Below you will find 7 crystals that contain tantalum. Their densities of states near the Fermi level were calculated with LDA, and SIESTA was the program used. The structures used here were relaxed beforehand with a different method, rVV10. Strictly speaking, the mean atomic mass is not a result of these calculations but a value that follows from the formula.

```
crystal             mean atomic mass (u)  DOS within 0.2 eV of the Fermi level (states/eV per atom)
TaSi4Ge2C3 (P3m1)                   47.5                                                        0.3
TaSi2SnC2 (P3m1)                    63.3                                                        0.6
TaPt2S6 (C2/m)                      84.8                                                        0.6
TaNiTe2Se2 (P-6m2)                 108.8                                                        0.6
TaMnTe2Se2 (P-6m2)                 108.2                                                        0.7
TaCrTe2Se2 (P-6m2)                 107.7                                                        0.8
TaCoTe2Se2 (P-6m2)                 108.8                                                        0.9
```

A quick scan shows that the density of states near the Fermi level ranges from 0.3 states/eV per atom for TaSi4Ge2C3 up to 0.9 states/eV per atom for TaCoTe2Se2. As a general pattern, the mean atomic mass tends to be higher where the density of states near the Fermi level is higher. Some crystals may not follow it.

Looking closely, TaCrTe2Se2 and TaNiTe2Se2 do not fit the pattern. The density of states near the Fermi level is 0.8 states/eV per atom for TaCrTe2Se2 and 0.6 states/eV per atom for TaNiTe2Se2, while the mean atomic mass is 107.7 u for TaCrTe2Se2 and 108.8 u for TaNiTe2Se2, so the mean atomic mass of TaCrTe2Se2 is lower. Of the crystals listed, 4 contain selenium. Their mean density of states near the Fermi level is 0.8 states/eV per atom, while the others have a mean of 0.5 states/eV per atom.